### Electron affinity, band gap, ionisation energy and surface energy of films that contain aluminium

Below are the electron affinity, band gap, ionisation energy and surface energy of 11 films that contain aluminium. All values were calculated with PBEsol, using CP2K.

| crystal | crystal structure | film | electron affinity (eV) | band gap (eV) | ionisation energy (eV) | surface energy (J/m²) |
|---|---|---|---|---|---|---|
| AlGaO3(11-20) | R3m | 10.8 Å | 4.729 | 2.21 | 6.94 | 1.5 |
| AlHO2(010) | Pnma | 4.3 Å | 4.597 | 3.84 | 8.43 | 1.8 |
| AlIn3As2P2(010) | Cm | 10.4 Å | 4.346 | 0.85 | 5.20 | 0.6 |
| AlGa2N3(11-20) | P3m1 | 7.9 Å | 3.979 | 1.72 | 5.70 | 2.1 |
| CaAl2Si2(11-20) | P-3m1 | 4.1 Å | 3.955 | 0.73 | 4.68 | 1.0 |
| AlAs(11-20) | wurtzite | 10.1 Å | 3.846 | 1.48 | 5.33 | 0.7 |
| AlGa4As5(100) | I-4 | 18.0 Å | 3.780 | 0.72 | 4.50 | 1.0 |
| LaAlO3(11-20) | R-3c | 10.7 Å | 2.755 | 3.55 | 6.30 | 1.5 |
| ScAlGaN3(010) | Imm2 | 8.7 Å | 2.727 | 1.88 | 4.60 | 1.1 |
| ScAlN2(001) | I4_1/amd | 8.4 Å | 2.657 | 1.20 | 3.86 | 1.5 |
| Sc4AlN5(110) | C2/m | 8.8 Å | 2.582 | 0.68 | 3.26 | 3.0 |

Crystals with a larger electron affinity mostly have a higher ionisation energy as well. AlIn3As2P2(010) and LaAlO3(11-20) run against this tendency. AlIn3As2P2(010) has the larger electron affinity, 4.346 eV against 2.755 eV, but its ionisation energy, 5.20 eV, is lower than the 6.30 eV of LaAlO3(11-20). Mean electron affinity: 2.655 eV for the 3 crystals that contain scandium, 3.998 eV for the rest.